For 20 crystals that contain niobium we calculated the minimum optical phonon frequency and minimum direct gap with PBEsol, using the unnamed code, and the results are collected in the following table.

| crystal | structure | min. optical phonon at Γ (cm⁻¹) | minimum direct gap (eV) |
|---|---|---|---|
| YNbO4 | P2/c | 142.70 | 3.733 |
| Nb2O5 | Pbam | 54.95 | 2.553 |
| Nb6PbO16 | Amm2 | -178.52 | 2.309 |
| NbAgS3 | R3c | 41.89 | 0.456 |
| TaNbGa2O8 | P2 | 124.52 | 3.346 |
| NbAlO4 | P-1 | 81.27 | 2.892 |
| LuNbO4 | P2_1 | 114.46 | 2.814 |
| Y2TaNbO8 | C2 | 124.16 | 3.892 |
| Li2NbVO6 | P4/m | -529.90 | 0.998 |
| YNbO4 | P-4m2 | -193.81 | 2.113 |
| NbGaF6 | R-3 | 11.66 | 3.253 |
| Sr2NbInO6 | Fm-3m | -175.52 | 3.756 |
| NaLiTaNbO6 | R3 | 125.69 | 3.220 |
| LaMg2NbO6 | Fm-3m | -296.67 | 0.316 |
| Li2NbSbO6 | R-3 | 123.09 | 3.341 |
| LiNbO3 | R-3 | 168.24 | 3.975 |
| TaNbAl2O8 | Cm | 106.45 | 3.920 |
| NbGaO4 | P-4m2 | 91.84 | 2.354 |
| TaNbAg2O6 | R-3 | -106.02 | 1.504 |
| CsLiTaNbO6 | R3m | 115.34 | 2.802 |

- The minimum direct gap spans from 0.316 eV for LaMg2NbO6 to 3.975 eV for LiNbO3.
- On the whole, the minimum optical phonon frequency goes up with the minimum direct gap: where the minimum direct gap is larger, the minimum optical phonon frequency tends to be higher too.
- Not every pair fits. Sr2NbInO6 has a minimum direct gap of 3.756 eV and CsLiTaNbO6 one of 2.802 eV, so the minimum direct gap of Sr2NbInO6 is larger, but the minimum optical phonon frequency of Sr2NbInO6 is lower: -175.52 cm⁻¹, compared with 115.34 cm⁻¹ for CsLiTaNbO6.
- YNbO4 (P2/c) (3.733 eV) and Sr2NbInO6 (3.756 eV) match closely in minimum direct gap. In minimum optical phonon frequency they are clearly apart, with 142.70 cm⁻¹ and -175.52 cm⁻¹.

The table uses negative numbers for imaginary phonon frequencies. So wherever a negative frequency shows up, we can conclude that the structure is not stable in this form.